For 8 crystals of space group Fm-3m, the minimum direct gaps were computed with WC in FLEUR MaX-R8.1, and the results appear in the table. Before these calculations, the crystal structures had been relaxed with r2SCAN. The column of mean atomic masses derived from the formulas, not from the calculations.

| crystal | mean atomic mass (u) | minimum direct gap (eV) |
|---|---|---|
| Rb2GeF6 | 39.73 | 6.4 |
| Ca2ZrHfO6 | 44.59 | 3.5 |
| Sr2HfSiO6 | 47.78 | 4.3 |
| Sr2HfGeO6 | 52.24 | 4.5 |
| Sr2HfSnO6 | 56.84 | 4.0 |
| Sr2HfPbO6 | 65.69 | 2.6 |
| Cs2SnCl6 | 66.36 | 2.7 |
| MgWPb2O6 | 71.85 | 2.6 |

The minimum direct gap and the mean atomic mass tended to move in opposite directions in this table. A counterexample came from Sr2HfGeO6 and Ca2ZrHfO6: with 4.5 eV the minimum direct gap of Sr2HfGeO6 was larger than the 3.5 eV of Ca2ZrHfO6, but its mean atomic mass of 52.24 u was higher than 44.59 u.